### Calculated change in volume per atom, distance to the site's neighbours and maximum gap near the Fermi level for point defects in crystals that contain germanium

Entries: 7 point defects in crystals that contain germanium. Columns: change in volume per atom, distance to the site's neighbours and maximum gap near the Fermi level, as calculated with r2SCAN in the unnamed code.

```
crystal    crystal structure                                            defect  change in volume (%)  mean distance to neighbours (Å)  max. gap near the Fermi level (eV)
GeN2                    Pa-3                         B-doped, cell of 24 atoms                 3.136                            1.410                                 1.7
Si7Ge                   Pmm2                         P-doped, cell of 32 atoms                -1.166                            2.340                                 0.7
Si3Ge                    R3m  8.33% Ga, +1% biaxial strain in the (0001) plane                 0.378                            2.393                                 0.4
SiGe                   P-6m2                        Ga-doped, cell of 72 atoms                 0.112                            2.401                                 0.4
GeS2                   I-42d                                          12.5% Te                 6.539                            2.562                                 2.0
Si3Ge5Sn2                 C2                        Sb-doped, cell of 30 atoms                 2.787                            2.658                                 0.6
GeTe                     R3m                        Ru-doped, cell of 32 atoms                -3.084                            2.769                                 0.3
```

Where the maximum gap near the Fermi level is larger, the change in volume per atom is larger in most cases. The comparison between P-doped Si7Ge and Si3Ge with 8.33% Ga breaks the pattern. The maximum gap near the Fermi level is 0.7 eV for P-doped Si7Ge and 0.4 eV for Si3Ge with 8.33% Ga, but the change in volume per atom of P-doped Si7Ge, -1.166 %, is smaller than the 0.378 % found for Si3Ge with 8.33% Ga. The change in volume per atom spans -3.084 % (Ru-doped GeTe) to 6.539 % (GeS2 with 12.5% Te).